This table holds calculated values of the density of states near the Fermi level, work function, surface energy and mean nearest-neighbour distance for 9 films that contain magnesium, obtained with PBEsol in VASP 6.6.1.

\begin{tabular}{lrrrrrr}
\hline
crystal & crystal structure & film & DOS within 0.2 eV of the Fermi level (states/eV per atom) & work function (eV) & surface energy (J/m²) & mean nearest-neighbour distance (Å) \\
\hline
MgAg3(100) & I4/mmm & 8.1 Å & 0.3 & 4.12 & 1.107 & 2.8414 \\
MgIn2Sb(010) & Cm & 8.2 Å & 0.4 & 3.97 & 0.409 & 2.9679 \\
MgCu(110) & P4mm & 8.8 Å & 0.4 & 3.93 & 1.063 & 2.5425 \\
MgCu3(11-20) & R-3m & 6.8 Å & 0.3 & 3.89 & 1.112 & 2.4765 \\
LuYMgAl(110) & F-43m & 7.6 Å & 0.7 & 3.84 & 1.186 & 3.0686 \\
LiMgSn(110) & half-Heusler & 9.0 Å & 0.6 & 3.83 & 0.478 & 2.7604 \\
MgAg(10-10) & R-3m & 4.3 Å & 0.5 & 3.78 & 0.911 & 2.7828 \\
LiMg(110) & CsCl type & 4.8 Å & 0.7 & 3.24 & 0.656 & 3.0338 \\
Sr5Mg(10-10) & R32 & 6.0 Å & 1.2 & 2.56 & 0.377 & 3.5553 \\
\hline
\end{tabular}

MgCu3(11-20) and LuYMgAl(110) have nearly the same work function, 3.89 eV and 3.84 eV, but their density of states near the Fermi level differs clearly: 0.3 states/eV per atom against 0.7 states/eV per atom. Crystals with a larger work function tend to have a lower density of states near the Fermi level, though the relation is not strict. The tendency does not hold for MgIn2Sb(010) and MgCu3(11-20). With 3.97 eV against 3.89 eV, MgIn2Sb(010) has the larger work function, yet its density of states near the Fermi level is higher: 0.4 states/eV per atom against 0.3 states/eV per atom.